**Table of density, density of states at the Fermi level, mean nearest-neighbour distance and formation energy for crystals of four elements**

Below are 8 crystals of four elements with their density, density of states at the Fermi level, mean nearest-neighbour distance and formation energy, each calculated with PBE+D3(BJ) using CP2K.

```
crystal,density (g/cm³),DOS at the Fermi level (states/eV per atom),mean nearest-neighbour distance (Å),formation energy (eV/atom)
ZnAlCuBi2 (Pmmm),8.27,0.486,2.7244,0.330
InTlSbN (P3m1),7.91,0.452,2.4146,0.243
ZnAlCuSb2 (Pmmm),6.27,0.417,2.6623,0.257
InBSbN (P3m1),6.20,0.137,1.9026,0.144
GaInSbN (P3m1),6.04,0.237,2.2058,0.112
ZnAlCuAs2 (Pmmm),5.32,0.472,2.5519,0.210
AlIn2Te2S2 (P3m1),4.96,0.416,2.6309,-0.447
ZnAlCuP2 (Pmmm),4.16,0.396,2.4415,0.147
```

At 0.486 states/eV per atom, the density of states at the Fermi level of ZnAlCuBi2 is the highest in the table. The lowest density of states at the Fermi level belongs to InBSbN, with 0.137 states/eV per atom. Crystals with a larger mean nearest-neighbour distance tend to have a higher density of states at the Fermi level as well, though not in every case. One exception involves ZnAlCuSb2 and ZnAlCuAs2. The mean nearest-neighbour distance of ZnAlCuSb2 (2.6623 Å) exceeds that of ZnAlCuAs2 (2.5519 Å), while its density of states at the Fermi level (0.417 states/eV per atom) is lower than that of ZnAlCuAs2 (0.472 states/eV per atom).